Crystals of two elements: calculated minimum direct gap, bulk modulus and formation energy

Using PW91 within GPAW 26.7.0, we calculated the minimum direct gap, bulk modulus and formation energy of 8 crystals of two elements. The results are collected in the table.

| crystal | structure | minimum direct gap (eV) | bulk modulus (GPa) | formation energy (eV/atom) |
|---|---|---|---|---|
| GaN | NiAs type | 1.289 | 217 | 0.1168 |
| AlSb | wurtzite | 0.973 | 50 | -0.2091 |
| AlSb | zinc blende | 1.312 | 50 | -0.2160 |
| GaP | zinc blende | 1.448 | 79 | -0.4216 |
| AlAs | zinc blende | 1.764 | 68 | -0.5292 |
| ZnSe | zinc blende | 1.145 | 58 | -0.7292 |
| BN | wurtzite | 8.287 | 375 | -1.1978 |
| MgO | rock salt | 4.564 | 152 | -2.7607 |

The data indicate an inverse tendency: where the formation energy is higher, the minimum direct gap is mostly smaller. This tendency is not without exceptions. Although AlSb (zinc blende) has the higher formation energy (-0.2160 eV/atom against -0.7292 eV/atom for ZnSe), its minimum direct gap of 1.312 eV is larger than that of ZnSe, 1.145 eV.

The minimum direct gap ranges from 0.973 eV for AlSb (wurtzite) to 8.287 eV for BN. The 4 crystals that have the zinc-blende structure have a mean minimum direct gap of 1.417 eV, compared with 3.778 eV for the remaining entries.